### A table of sheets that contain oxygen with their ionisation energy and mean nearest-neighbour distance

Calculations with PBE in Quantum ESPRESSO supply the ionisation energy and mean nearest-neighbour distance of 11 sheets that contain oxygen, and these values make up the table below.

| crystal | ionisation energy (eV) | mean nearest-neighbour distance (Å) |
|---|---|---|
| Cu2SO4 | 5.443 | 1.6040 |
| Au2SO4 | 5.939 | 1.6646 |
| V2O5 | 8.812 | 1.6999 |
| MoO3 | 8.489 | 1.7659 |
| NiPtO4 | 7.313 | 1.9280 |
| SrGeO2 | 3.321 | 2.0211 |
| WO2 | 6.351 | 2.0505 |
| SnO2 | 8.331 | 2.1208 |
| GeSn3O4 | 5.170 | 2.1340 |
| InClO | 7.723 | 2.3008 |
| Pb4S3O | 3.836 | 2.6153 |

In this table, the mean nearest-neighbour distance and the ionisation energy show no clear relation to each other.